Table lists 9 crystals that contain nitrogen with Young's modulus, bulk modulus and minimum optical phonon frequency, calculated with MACE-MPA-0 in MACE.

| crystal | structure | Young's modulus (GPa) | bulk modulus (GPa) | min. optical phonon at Γ (cm⁻¹) |
|---|---|---|---|---|
| TaW5N6 | C2/m | 538.60 | 478.69 | 93 |
| Ta2NbN3 | Amm2 | 451.29 | 411.25 | 104 |
| Hf2TiCN2 | I4mm | 436.99 | 281.09 | 118 |
| TaCrN2 | Pmm2 | 370.63 | 274.58 | 113 |
| TaMoN2 | P-6 | 177.14 | 268.93 | 44 |
| Zr3Hf3N4O6 | Cm | 199.11 | 176.43 | 91 |
| Al2GaAsN2 | P2_1 | 142.60 | 124.42 | 110 |
| LiSnNO | Pca2_1 | 91.56 | 63.48 | 95 |
| RbTaCuN2 | P-4m2 | 44.13 | 51.56 | 45 |

In most rows a higher Young's modulus goes with a higher bulk modulus. Counterexample: Young's modulus of Zr3Hf3N4O6 is higher than that of TaMoN2 (199.11 GPa, 177.14 GPa), yet the bulk modulus of Zr3Hf3N4O6 is lower (176.43 GPa, 268.93 GPa).